Here we look at 10 crystals that contain cadmium. Their effective hole mass and mean nearest-neighbour distance were calculated with MS2, using VASP, and are given in the table.

| crystal | hole mass (mₑ) | mean nearest-neighbour distance (Å) |
|---|---|---|
| CdF2 (fluorite) | 2.778 | 2.342 |
| CdZnS2 (P-4m2) | 0.368 | 2.398 |
| Mg2CdHgSeS3 (Amm2) | 0.464 | 2.493 |
| Cd4Te2SeS (P3m1) | 0.219 | 2.657 |
| MgCdTeSe (Pmm2) | 0.349 | 2.663 |
| Cd5Te2Se2S (Imm2) | 0.216 | 2.667 |
| ZnCdTe2 (P-4m2) | 0.198 | 2.691 |
| CdPbSe2 (P-4m2) | 0.679 | 2.742 |
| Rb2CdCl4 (I4/mmm) | 0.785 | 2.792 |
| CsCdCl3 (cubic perovskite) | 0.618 | 2.851 |

Looking at the mean nearest-neighbour distance, the two ends are CsCdCl3 (2.851 Å) and CdF2 (2.342 Å). For these crystals, the mean nearest-neighbour distance does not follow the effective hole mass in any obvious way.